Crystals that contain tin compared by volume per atom and net spin moment per atom

Using VASP with PBE, we calculated the volume per atom and net spin moment per atom of 15 crystals that contain tin. Here are the numbers. Volumes from PBE tend to come out a little larger than measured ones, which makes the densities a little too low.

```
crystal             volume per atom (Å³)  net moment per atom (μB)
Ca6Mn2Sn7 (C2/m)                    27.9                     0.509
VSnSb (Fddd)                        20.3                     0.000
MnGaNi2Sn (Pnma)                    14.9                     0.000
Mn6InSn (P-6m2)                     14.0                     1.351
Ti2NbSnO8 (Imm2)                    11.6                     0.016
FeSn2 (P4/mmm)                      20.7                     0.559
VSiSnC (P3m1)                       18.0                     0.791
Ni3Cu7Sn3 (P6_3)                    13.8                     0.000
CoSnO2 (Pmmm)                       12.8                     0.000
Zr3Cr3Si5Sn (Immm)                  15.7                     0.000
VCu2Sn (Ama2)                       15.1                     0.170
CoGeSn (Pbca)                       18.9                     0.000
VCoSn (P-62c)                       15.2                     0.015
CoIr2Sn7 (I4/mmm)                   21.1                     0.000
LuMn6Sn6 (P6/mmm)                   17.6                     0.985
```

We see no clear link between the volume per atom and the net spin moment per atom for these crystals. If we take only the 4 crystals that contain manganese, the mean net spin moment per atom is 0.711 μB. For the rest it is 0.141 μB. For FeSn2 the volume per atom is 20.7 Å³ and for CoIr2Sn7 it is 21.1 Å³, which is nearly the same. The net spin moments per atom differ clearly, though, at 0.559 μB and 0.000 μB.